# Results for crystals of space group P-6m2: elastic constant C12, effective hole mass and minimum direct gap

The table lists elastic constant C12, effective hole mass and minimum direct gap for 9 crystals of space group P-6m2, calculated with PBEsol in VASP.

```
crystal    C12 (GPa)  hole mass (mₑ)  minimum direct gap (eV)
BaLiSb         18.53            0.15                      0.6
Y2Se2S         77.97            0.28                      1.6
Mg3ZnSe4       61.30            0.23                      0.7
LaMg2Te3F      48.16            0.42                      1.4
In3IBr2        15.46            0.17                      0.7
LaScIn2O6     170.65            0.91                      1.5
BaCaO2         71.02            0.85                      2.8
SrCaO2         73.45            0.77                      3.3
KSr2AsBr2      20.75            0.98                      0.6
```

- LaScIn2O6 has the highest elastic constant C12, at 170.65 GPa. In3IBr2 has the lowest, at 15.46 GPa.
- Elastic constant C12 and minimum direct gap tend to move together here. Crystals with a higher elastic constant C12 mostly show a larger minimum direct gap.
- Compared with BaCaO2, LaScIn2O6 has a higher elastic constant C12 (170.65 GPa against 71.02 GPa) but a smaller minimum direct gap (1.5 eV against 2.8 eV), contrary to the tendency.
- A second exception is KSr2AsBr2 against In3IBr2: the elastic constant C12 of KSr2AsBr2 is higher (20.75 GPa against 15.46 GPa), yet its minimum direct gap is smaller (0.6 eV against 0.7 eV).

These calculations do not show whether all of these crystals can be made. Some of them exist only on paper.